Calculated formation energy, mean nearest-neighbour distance, elastic constant C13 and Debye temperature for crystals of space group P3m1 that contain sulfur

For 10 crystals of space group P3m1 that contain sulfur, the formation energy, mean nearest-neighbour distance, elastic constant C13 and Debye temperature were calculated with MACE-MPA-0 in MACE and collected in the table below.

```
crystal     formation energy (eV/atom)  mean nearest-neighbour distance (Å)  C13 (GPa)  elastic Debye temperature (K)
ScAgSO                          -1.520                               2.2482       52.0                         236.60
MgCd2SeS2                       -0.860                               2.5488       32.2                         215.50
Zn5BeTeS5                       -0.746                               2.3218       36.4                         330.48
Zn6TeSe2S3                      -0.694                               2.4108       33.0                         271.76
ZnCd2S3                         -0.675                               2.4617       35.8                         234.01
Zn2BeHgS4                       -0.631                               2.2912       40.4                         297.42
Cd6TeSe2S3                      -0.594                               2.6296       29.1                         178.25
SnPb2SeS2                       -0.505                               2.9844       35.3                         186.64
Zn2Hg2SeS3                      -0.429                               2.4713       35.5                         209.79
Hg6TeSe2S3                      -0.154                               2.6537       27.2                         146.49
```

- The table showed a tendency for crystals of larger mean nearest-neighbour distance to have a lower elastic constant C13.
- The tendency did not hold for SnPb2SeS2 and MgCd2SeS2. With a larger mean nearest-neighbour distance (2.9844 Å against 2.5488 Å), SnPb2SeS2 nevertheless had the higher elastic constant C13 of the two (35.3 GPa against 32.2 GPa).
- Another exception was found for Zn2Hg2SeS3 and Zn6TeSe2S3. Although Zn2Hg2SeS3 had the larger mean nearest-neighbour distance, at 2.4713 Å compared with 2.4108 Å for Zn6TeSe2S3, its elastic constant C13 (35.5 GPa) was higher than that of Zn6TeSe2S3 (33.0 GPa).